# Table of calculated net spin moments per atom: crystals that contain iron

This table gives calculated values, not measured ones: the net spin moments per atom of 9 crystals that contain iron, obtained with revTPSS in VASP. The crystal structures come from a prior relaxation with PBEsol. The formula alone fixes the mean atomic mass, so this column is not a calculated result.

| crystal | structure | net moment per atom (μB) | mean atomic mass (u) |
|---|---|---|---|
| MnFePt6 | P4/mmm | 1.12 | 160 |
| MnFePd6 | P4/mmm | 1.13 | 94 |
| FeCoNiPd | Pmmm | 1.41 | 70 |
| Fe2Ni9Pt | P4/mmm | 0.95 | 70 |
| MnFeNi6 | P4/mmm | 1.27 | 58 |
| Fe2CoNi | P4mm | 1.97 | 57 |
| NaLaTaFeO6 | F-43m | 0.10 | 49 |
| FeSbO3 | R3m | 0.68 | 45 |
| FeO | rock salt | 2.00 | 36 |

Sorting by net spin moment per atom leaves the mean atomic mass without a recognizable pattern. The net spin moment per atom hardly separates MnFePt6 (1.12 μB) from MnFePd6 (1.13 μB), while the mean atomic mass does: 160 u against 94 u. NaLaTaFeO6 marks the lower end of the net spin moment per atom values with 0.10 μB, and FeO the upper end with 2.00 μB. In the series MnFeNi6 1.27 μB, MnFePd6 1.13 μB, MnFePt6 1.12 μB, one element moves down its group from entry to entry, and the net spin moment per atom decreases every time.